# Results for point defects in crystals that contain arsenic: outward shift of the neighbours, defect formation energy and maximum shift of a host atom

The table below lists the outward shift of the neighbours, defect formation energy and maximum shift of a host atom of 8 point defects in crystals that contain arsenic. All values were calculated with PET-MAD-S 1.6+D3(BJ) in UPET.

| crystal | crystal structure | defect | mean outward shift of neighbours (Å) | defect formation energy (eV) | max. shift of a host atom (Å) |
|---|---|---|---|---|---|
| AgAsS2 | R-3 | S-on-As antisite, cell of 24 atoms | 0.114 | 1.36 | 0.502 |
| Ga7Sb4As3 | Cm | As-on-Ga antisite (site 1 of 7), cell of 28 atoms | 0.086 | 1.77 | 0.102 |
| Al4SbAs2P | P-42m | As vacancy, cell of 63 atoms | -0.340 | 3.53 | 0.568 |
| SrCaAsI | Pmm2 | Ca vacancy, cell of 31 atoms | 2.417 | 2.45 | 2.431 |
| SrAgAs | P6_3/mmc | As-on-Ag antisite, cell of 24 atoms | 0.075 | 0.80 | 0.075 |
| AlGa2As2P | I-4m2 | P-on-Ga antisite, cell of 30 atoms | -0.073 | 2.47 | 0.084 |
| As2Se3 | C2/m | Se vacancy (site 1 of 3), cell of 29 atoms | -0.135 | 1.33 | 0.635 |
| Al3In2As3P2 | R3m | In-on-As antisite (site 1 of 3), cell of 30 atoms | 0.123 | 2.85 | 0.358 |

The largest outward shift of the neighbours in the table belongs to the Ca vacancy in SrCaAsI, with 2.417 Å. The smallest outward shift of the neighbours is that of the As vacancy in Al4SbAs2P, with -0.340 Å. The outward shift of the neighbours does not follow the maximum shift of a host atom in any recognizable way across the crystals listed. Only neutral defects are considered, and the energies assume that atoms are exchanged with the pure elements.